### Results for crystals that contain fluorine: volume per atom and density

The following table gives the volume per atom and density of 15 crystals that contain fluorine, as calculated in the unnamed plane-wave code with PBEsol. The mean atomic mass in the table is not a result of the calculations. It follows directly from the formula.

| crystal | structure | volume per atom (Å³) | mean atomic mass (u) | density (g/cm³) |
|---|---|---|---|---|
| LiF | wurtzite | 10.0 | 13 | 2.16 |
| Mg4H7F | Imm2 | 10.2 | 10 | 1.67 |
| KCoF3 | cubic perovskite | 13.1 | 31 | 3.93 |
| Na2HF4 | P2/m | 13.2 | 18 | 2.21 |
| BaNiF6 | R-3m | 13.3 | 39 | 4.82 |
| CaF2 | Pmc2_1 | 13.9 | 26 | 3.10 |
| HgF2 | fluorite | 14.2 | 80 | 9.33 |
| RbMnF3 | cubic perovskite | 15.1 | 39 | 4.35 |
| RbAsF6 | R-3 | 15.7 | 34 | 3.63 |
| PbF2 | Pnma | 15.8 | 82 | 8.58 |
| WOF4 | I4 | 17.1 | 46 | 4.48 |
| Rb2GeF6 | Fm-3m | 17.3 | 40 | 3.82 |
| EuMnSbF | P4/nmm | 18.5 | 87 | 7.79 |
| CsSrF3 | cubic perovskite | 21.3 | 56 | 4.33 |
| BaMgPF | P4/nmm | 21.5 | 53 | 4.08 |

The volume per atom ranges from 10.0 Å³ for LiF to 21.5 Å³ for BaMgPF. In most cases, a larger volume per atom goes together with a higher mean atomic mass. Compare Rb2GeF6 and HgF2: the volume per atom is larger for Rb2GeF6 (17.3 Å³ as opposed to 14.2 Å³), yet the mean atomic mass of Rb2GeF6 is lower, at 40 u against 80 u. BaMgPF and PbF2 likewise go against the tendency. With a volume per atom of 21.5 Å³, BaMgPF is above PbF2 at 15.8 Å³. Even so, the mean atomic mass of BaMgPF is lower: 53 u against 82 u. Two crystals with nearly equal volume per atom are RbAsF6 (15.7 Å³) and PbF2 (15.8 Å³). Their mean atomic mass still differs clearly: 34 u for RbAsF6, 82 u for PbF2.